# Calculated longitudinal speed of sound, shear modulus and mean nearest-neighbour distance for crystals of space group R3m that contain arsenic

We calculated the longitudinal speed of sound, shear modulus and mean nearest-neighbour distance of 14 crystals of space group R3m that contain arsenic with MACE-MPA-0, using MACE 0.3.16. The table shows the results.

```
crystal      longitudinal speed of sound (km/s)  shear modulus (GPa)  mean nearest-neighbour distance (Å)
Al4Ga3As3P4                               6.204                   41                               2.3990
Al4Ga3As7                                 5.361                   35                               2.4773
ZnRuAs2                                   3.499                    7                               2.3958
Al3B2As3P2                                6.108                   37                               2.2064
Ga8As4P3N                                 5.066                   37                               2.2938
InBiSbAs                                  2.779                   12                               2.9840
In8As4P3N                                 4.195                   24                               2.4952
GaIn4As2P3                                4.444                   26                               2.5701
AlGaIn3As5                                4.155                   23                               2.5583
B5Sb2AsP2                                 6.682                   58                               2.0511
B5As2P3                                   8.639                   93                               1.9889
Ga7As3P4                                  5.334                   40                               2.4125
AlIn3Sb3As                                3.719                   19                               2.6600
LaLuBiAs                                  3.554                   34                               3.0171
```

Crystals with a higher longitudinal speed of sound mostly have a higher shear modulus as well. In8As4P3N and LaLuBiAs break the pattern. The longitudinal speed of sound is 4.195 km/s for In8As4P3N and 3.554 km/s for LaLuBiAs, yet the shear modulus of In8As4P3N, 24 GPa, is lower than the 34 GPa of LaLuBiAs. The shear modulus of B5As2P3, 93 GPa, is the highest value in the table, and that of ZnRuAs2, 7 GPa, is the lowest.

Some of the crystals considered here exist only on paper, and the calculations do not show whether all of them can be made.